I calculated the Young's modulus, elastic constant C44 and elastic constant C13 of 9 crystals of space group P-4m2 with MACE-MPA-0, using MACE, and collected the results in the table below.

```
crystal	Young's modulus (GPa)	C44 (GPa)	C13 (GPa)
AlIn2BSb4	49	24.4	45
FePd3Pt4	198	97.0	185
Fe3Co3PtW	209	121.5	154
Co3Ni3CuPt	265	135.6	161
Mg2Fe3Co3C2	212	71.3	102
Nb2Co2SiGe	215	85.2	146
Mn2Ni3Cu3	184	103.5	125
MgZn2CdTe4	40	21.0	34
CrFeNi3Pt3	242	115.8	169
```

Of all the crystals here, Co3Ni3CuPt has the highest Young's modulus (265 GPa) and MgZn2CdTe4 the lowest Young's modulus (40 GPa). As a rule, the Young's modulus is higher where the elastic constant C44 is higher, though not in every case. This does not hold for Mn2Ni3Cu3 and Mg2Fe3Co3C2: Mn2Ni3Cu3 has the higher elastic constant C44 of the two, 103.5 GPa against 71.3 GPa, and still the lower Young's modulus, 184 GPa against 212 GPa. Averaged over the 4 crystals that contain platinum, the Young's modulus is 228 GPa. For the rest it is 140 GPa.